For 9 crystals that contain bismuth, we calculated the elastic constant C11, minimum optical phonon frequency and Fermi velocity with PBEsol, using VASP, and collect the results in the following table.

```json
[
  {"crystal": "MgPdBi (half-Heusler)", "C11 (GPa)": 116, "min. optical phonon at Γ (cm⁻¹)": 133.7, "mean Fermi velocity (×10⁵ m/s)": 8.535},
  {"crystal": "Ni2BiAs (P-6m2)", "C11 (GPa)": 171, "min. optical phonon at Γ (cm⁻¹)": 120.0, "mean Fermi velocity (×10⁵ m/s)": 5.604},
  {"crystal": "InNiBi (half-Heusler)", "C11 (GPa)": 142, "min. optical phonon at Γ (cm⁻¹)": 119.1, "mean Fermi velocity (×10⁵ m/s)": 7.681},
  {"crystal": "YRuBi (half-Heusler)", "C11 (GPa)": 167, "min. optical phonon at Γ (cm⁻¹)": 114.8, "mean Fermi velocity (×10⁵ m/s)": 3.267},
  {"crystal": "AuPd2Bi (Heusler)", "C11 (GPa)": 159, "min. optical phonon at Γ (cm⁻¹)": 100.8, "mean Fermi velocity (×10⁵ m/s)": 7.797},
  {"crystal": "NiPdBi2 (P-3m1)", "C11 (GPa)": 142, "min. optical phonon at Γ (cm⁻¹)": 94.9, "mean Fermi velocity (×10⁵ m/s)": 6.659},
  {"crystal": "LiPd2Bi (P4/mmm)", "C11 (GPa)": 88, "min. optical phonon at Γ (cm⁻¹)": 89.5, "mean Fermi velocity (×10⁵ m/s)": 4.918},
  {"crystal": "Hg3Bi (Fm-3m)", "C11 (GPa)": 43, "min. optical phonon at Γ (cm⁻¹)": 52.0, "mean Fermi velocity (×10⁵ m/s)": 7.994},
  {"crystal": "Li2CuBi (Heusler)", "C11 (GPa)": 42, "min. optical phonon at Γ (cm⁻¹)": 51.3, "mean Fermi velocity (×10⁵ m/s)": 7.417}
]
```

The elastic constant C11 is highest for Ni2BiAs (171 GPa) and lowest for Li2CuBi (42 GPa). In most cases, a higher minimum optical phonon frequency goes together with a higher elastic constant C11.

A comparison of MgPdBi with YRuBi runs against this tendency: MgPdBi has a higher minimum optical phonon frequency (133.7 cm⁻¹ against 114.8 cm⁻¹), and yet its elastic constant C11, 116 GPa, is lower than the 167 GPa of YRuBi. Averaged over the 3 crystals that contain nickel, the elastic constant C11 is 152 GPa. For the others, the mean is 102 GPa.